## Computed distance to the site's neighbours and change in volume per atom for silver-doped crystals

Using MACE with MACE-MPA-0, we computed the distance to the site's neighbours and change in volume per atom of 16 silver-doped crystals, and the table reports the results.

```json
[
  {"crystal": "Ba2TaBiO6", "crystal structure": "R-3", "defect": "Ag-doped, cell of 30 atoms", "mean distance to neighbours (Å)": 2.921, "change in volume (%)": -2.72},
  {"crystal": "Cu3Sn2Bi", "crystal structure": "P-3m1", "defect": "Ag-doped, cell of 36 atoms", "mean distance to neighbours (Å)": 2.744, "change in volume (%)": -1.27},
  {"crystal": "HfAl2CdO6", "crystal structure": "P-3m1", "defect": "Ag-doped, cell of 40 atoms", "mean distance to neighbours (Å)": 2.312, "change in volume (%)": -0.33},
  {"crystal": "SrCu2O2", "crystal structure": "I4_1/amd", "defect": "Ag-doped, cell of 30 atoms", "mean distance to neighbours (Å)": 2.830, "change in volume (%)": -0.26},
  {"crystal": "Li3NbS4", "crystal structure": "P-43m", "defect": "Ag-doped, cell of 32 atoms", "mean distance to neighbours (Å)": 2.612, "change in volume (%)": -0.08},
  {"crystal": "Au", "crystal structure": "hcp", "defect": "Ag-doped, cell of 36 atoms", "mean distance to neighbours (Å)": 2.942, "change in volume (%)": -0.04},
  {"crystal": "HfPdSi", "crystal structure": "Pnma", "defect": "Ag-doped, cell of 24 atoms", "mean distance to neighbours (Å)": 2.863, "change in volume (%)": 0.61},
  {"crystal": "Al2Pt", "crystal structure": "antifluorite", "defect": "Ag-doped, cell of 24 atoms", "mean distance to neighbours (Å)": 2.670, "change in volume (%)": 0.95},
  {"crystal": "MnAl2O4", "crystal structure": "spinel", "defect": "Ag-doped, cell of 56 atoms", "mean distance to neighbours (Å)": 2.174, "change in volume (%)": 1.00},
  {"crystal": "Ti2Cu", "crystal structure": "I4/mmm", "defect": "Ag-doped, cell of 27 atoms", "mean distance to neighbours (Å)": 2.819, "change in volume (%)": 1.28},
  {"crystal": "MoN", "crystal structure": "P6_3/mmc", "defect": "Ag-doped, cell of 32 atoms", "mean distance to neighbours (Å)": 2.293, "change in volume (%)": 1.66},
  {"crystal": "Ni2PtIrSi4", "crystal structure": "Pm", "defect": "Ag-doped, cell of 32 atoms", "mean distance to neighbours (Å)": 2.698, "change in volume (%)": 2.06},
  {"crystal": "MgZnO2", "crystal structure": "Pmn2_1", "defect": "Ag-doped, cell of 32 atoms", "mean distance to neighbours (Å)": 2.276, "change in volume (%)": 2.06},
  {"crystal": "KZnF3", "crystal structure": "cubic perovskite", "defect": "Ag-doped, cell of 40 atoms", "mean distance to neighbours (Å)": 2.239, "change in volume (%)": 3.19},
  {"crystal": "ZnMoO4", "crystal structure": "P2/c", "defect": "Ag-doped, cell of 24 atoms", "mean distance to neighbours (Å)": 2.262, "change in volume (%)": 3.26},
  {"crystal": "SiO2", "crystal structure": "P4_2/mnm", "defect": "Ag-doped, cell of 24 atoms", "mean distance to neighbours (Å)": 2.006, "change in volume (%)": 5.13}
]
```

Among these crystals, Ag-doped Au has the largest distance to the site's neighbours, 2.942 Å, and Ag-doped SiO2 the smallest, 2.006 Å. In general, the distance to the site's neighbours is smaller where the change in volume per atom is larger, with some exceptions.

Ag-doped Ti2Cu runs against this trend. Its change in volume per atom is larger than that of Ag-doped HfAl2CdO6 (1.28 % against −0.33 %), yet its distance to the site's neighbours is larger (2.819 Å against 2.312 Å). Taking only the 3 crystals that contain zinc, the mean distance to the site's neighbours comes to 2.259 Å. Over all other entries it is 2.606 Å.